### The shear modulus, transverse speed of sound and maximum zone-centre phonon frequency without LO shift of crystals of four elements

Using UPET 0.3.1, the shear modulus, transverse speed of sound and maximum zone-centre phonon frequency without LO shift of 13 crystals of four elements were calculated with PET-MAD-S 1.6. The results are set out in the table below.

| crystal | shear modulus (GPa) | transverse speed of sound (km/s) | max. phonon at Γ, no LO shift (cm⁻¹) |
|---|---|---|---|
| VW2MoSi8 (P2/m) | 168.28 | 4.641 | 444 |
| Nb2WCN2 (P3m1) | 200.24 | 4.372 | 687 |
| AlGaAg2Se4 (I-4) | 17.86 | 1.840 | 339 |
| Ta2VCN2 (P3m1) | 211.03 | 4.165 | 719 |
| MgCu7Se2S6 (P3m1) | 18.84 | 2.026 | 375 |
| Hf2NbC2N (P3m1) | 159.52 | 3.742 | 647 |
| Cd2Si2Sb3P (C2) | 26.27 | 2.276 | 431 |
| GaIn6As5P2 (R3m) | 27.17 | 2.268 | 322 |
| Cs2CdAu4S4 (Ibam) | 9.02 | 1.137 | 347 |
| In4B4As3P5 (Pmm2) | 50.34 | 3.204 | 648 |
| Cd10TeSe8S (Cm) | 15.07 | 1.659 | 253 |
| CsGeI2Br (P4/mmm) | 11.83 | 1.609 | 66 |
| Zn2Cd3TeSe4 (Cm) | 19.32 | 1.870 | 206 |

On the whole, the transverse speed of sound is higher where the maximum zone-centre phonon frequency without LO shift is higher, though the tendency is not without exceptions. An exception is Cs2CdAu4S4: its maximum zone-centre phonon frequency without LO shift is higher than that of Zn2Cd3TeSe4 (347 cm⁻¹ against 206 cm⁻¹), yet its transverse speed of sound is lower (1.137 km/s against 1.870 km/s).

Likewise, Ta2VCN2 and VW2MoSi8 do not follow the pattern. The maximum zone-centre phonon frequency without LO shift of Ta2VCN2 is higher than that of VW2MoSi8 (719 cm⁻¹ and 444 cm⁻¹ respectively), whereas its transverse speed of sound is lower (4.165 km/s against 4.641 km/s). The highest maximum zone-centre phonon frequency without LO shift in the table belongs to Ta2VCN2, at 719 cm⁻¹, and the lowest to CsGeI2Br, at 66 cm⁻¹.